# Volume per atom and density for a set of crystals that contain niobium

This table holds calculated volume per atom and density for 16 crystals that contain niobium. The calculations were done in the unnamed code at the PBE level. Mind that the mean atomic mass is not calculated here. It is fixed by the chemical formula.

```
crystal                     volume per atom (Å³)  density (g/cm³)  mean atomic mass (u)
NbMo2Te6 (R-3)                              29.3             6.61                 116.7
TaNb3F2 (P6/mmm)                            27.3             5.04                  82.9
TiNbTe3 (P-31m)                             25.3             6.86                 104.7
NbPdRe3 (cubic perovskite)                  19.8            12.69                 151.6
NaHf3NbBi3 (Pm-3m)                          26.4            10.04                 159.8
Ba2Nb (antifluorite)                        43.1             4.72                 122.5
RbNbTe2 (P-6m2)                             29.9             6.02                 108.4
Rb2NbSb2 (I4/mmm)                           36.1             4.66                 101.5
Nb2Si (cubic Laves)                         18.1             6.53                  71.3
ZrNbSe3 (P6/mmm)                            29.7             4.70                  84.2
Nb2PtSe5 (C2/c)                             25.0             6.45                  97.0
LaNbO (P4mm)                                17.4             7.88                  82.6
Nb2Cu (P6/mmm)                              16.6             8.34                  83.1
YNb2 (I4/mmm)                               22.4             6.80                  91.6
NbAg3 (P6/mmm)                              25.9             6.67                 104.1
Y3NbO2 (P-3m1)                              20.4             5.32                  65.3
```

Crystals with a larger volume per atom mostly have a lower density. The tendency does not hold for NaHf3NbBi3 and Nb2Si. With 26.4 Å³ against 18.1 Å³, NaHf3NbBi3 has the larger volume per atom, but with 10.04 g/cm³ against 6.53 g/cm³, its density is higher. The mean atomic mass of NaHf3NbBi3 is 159.8 u, that of Nb2Si only 71.3 u. This difference accounts for the higher density of NaHf3NbBi3, despite its larger volume per atom, because density is the mean atomic mass divided by the volume per atom. The volume per atom hardly differs between NaHf3NbBi3 (26.4 Å³) and NbAg3 (25.9 Å³), while the density does: 10.04 g/cm³ for NaHf3NbBi3, 6.67 g/cm³ for NbAg3.